# Minimum direct gaps in a set of crystals of space group Cmcm

This entry holds the minimum direct gaps of 6 crystals of space group Cmcm, as calculated with AM05 in Quantum ESPRESSO. These calculations start from structures relaxed earlier with PBEsol. The mean atomic mass is not a calculated result. It follows directly from the formula.

```
crystal  mean atomic mass (u)  minimum direct gap (eV)
NaBBr4                   58.9                      4.4
MgCdHF3                  32.5                      4.5
NaBCl4                   29.3                      6.0
NaBH4                     6.3                      6.5
CaSO4                    22.7                      6.7
NaBF4                    18.3                      8.4
```

In most pairs of crystals, the one with the larger minimum direct gap has the lower mean atomic mass. Compare CaSO4 and NaBH4: minimum direct gap 6.7 eV and 6.5 eV, mean atomic mass 22.7 u and 6.3 u. Here the crystal with the larger minimum direct gap has the higher mean atomic mass, against the trend.

The largest minimum direct gap in the table belongs to NaBF4 (8.4 eV), the smallest to NaBBr4 (4.4 eV). For NaBF4 8.4 eV, NaBCl4 6.0 eV, NaBBr4 4.4 eV, only one element changes, moving down a group, and the minimum direct gap falls throughout.